Here we report the longitudinal speed of sound, volume per atom and Debye temperature for 10 crystals that contain indium, all calculated with PET-MAD-S 1.6+D3(BJ) using UPET.

| crystal | structure | longitudinal speed of sound (km/s) | volume per atom (Å³) | elastic Debye temperature (K) |
|---|---|---|---|---|
| InS | Pnnm | 3.52 | 23.860 | 235.6 |
| Sc2Al2InN5 | R-3m | 9.04 | 10.195 | 825.1 |
| Ga3InP4 | P-43m | 5.59 | 21.233 | 380.9 |
| GaIn3P4 | P-43m | 5.01 | 23.912 | 316.5 |
| YScInN3 | Pmmm | 7.32 | 12.778 | 603.1 |
| Ga3In3Sb2N4 | Cm | 4.37 | 17.627 | 265.6 |
| Y2Sc2GaInN6 | C2 | 6.33 | 12.341 | 450.8 |
| Sc3Al2InN6 | Cm | 8.32 | 10.491 | 740.9 |
| Sc3Al4InN8 | R-3m | 9.59 | 9.775 | 903.1 |
| InAsS4 | I-4 | 3.40 | 25.503 | 212.4 |

The volume per atom and the longitudinal speed of sound tend to move in opposite directions: a larger volume per atom usually comes with a lower longitudinal speed of sound. Ga3InP4 breaks the pattern relative to Ga3In3Sb2N4. Its volume per atom is larger (21.233 Å³ against 17.627 Å³), while its longitudinal speed of sound is higher (5.59 km/s against 4.37 km/s). InAsS4 has the largest volume per atom in the table, at 25.503 Å³, and Sc3Al4InN8 has the smallest, at 9.775 Å³. For the 6 crystals that contain nitrogen, the volume per atom averages 12.201 Å³, compared with 23.627 Å³ for the rest.